Listed below are 6 crystals of space group I4/mmm with their refractive index, elastic constant C13, static permittivity and elastic constant C12, as obtained from PBEsol calculations in VASP 6.6.1.

| crystal | long-wavelength refractive index | C13 (GPa) | static relative permittivity | C12 (GPa) |
|---|---|---|---|---|
| K2CdH4 | 2.2 | 14.21 | 13.6 | 17.2 |
| Li2SiN2 | 2.1 | 39.73 | 6.6 | 24.0 |
| CaC2 | 2.0 | 17.07 | 10.0 | 31.7 |
| BaO2 | 1.9 | 37.54 | 15.9 | 71.8 |
| Cs2SnBr4Cl2 | 1.8 | 7.61 | 6.8 | 4.7 |
| K2CaH4 | 1.7 | 9.72 | 15.1 | 6.5 |

Of all entries, Li2SiN2 has the highest elastic constant C13, at 39.73 GPa, and Cs2SnBr4Cl2 the lowest, at 7.61 GPa. The elastic constant C12 and the elastic constant C13 largely increase together: the higher the elastic constant C13, the higher the elastic constant C12 in most cases. Against this tendency, the elastic constant C12 of Li2SiN2 (24.0 GPa) is lower than that of CaC2 (31.7 GPa), even though the elastic constant C13 of Li2SiN2 (39.73 GPa) is higher than that of CaC2 (17.07 GPa).